Here you find calculated distance to the site's neighbours and maximum gap near the Fermi level for 8 point defects in crystals that contain tellurium. The method is PBEsol, and the program is VASP.

```
crystal     crystal structure                             defect  mean distance to neighbours (Å)  max. gap near the Fermi level (eV)
MgTe                 wurtzite                           4.17% Be                            2.484                               2.393
Ga4Te2SeS                   –                    12.5% Ge, sheet                            2.584                               0.734
Sb2Te2Se                    –                    12.5% As, sheet                            2.973                               0.717
BiSbTe2Se                   –  Cd-doped, sheet, cell of 20 atoms                            2.944                               0.653
Zn2TeSe                   R3m          I-doped, cell of 28 atoms                            2.840                               0.574
Zn5Te2Se2S               Imm2                             10% Ga                            2.528                               0.561
CdTe                 wurtzite                           5.56% Ga                            2.743                               0.502
Ge4SnTe5                   Cm          P-doped, cell of 30 atoms                            2.705                               0.294
```

Of all crystals in the table, MgTe with 4.17% Be has the largest maximum gap near the Fermi level (2.393 eV). P-doped Ge4SnTe5 has the smallest maximum gap near the Fermi level (0.294 eV). Plot distance to the site's neighbours against maximum gap near the Fermi level for these crystals. The points show no clear pattern.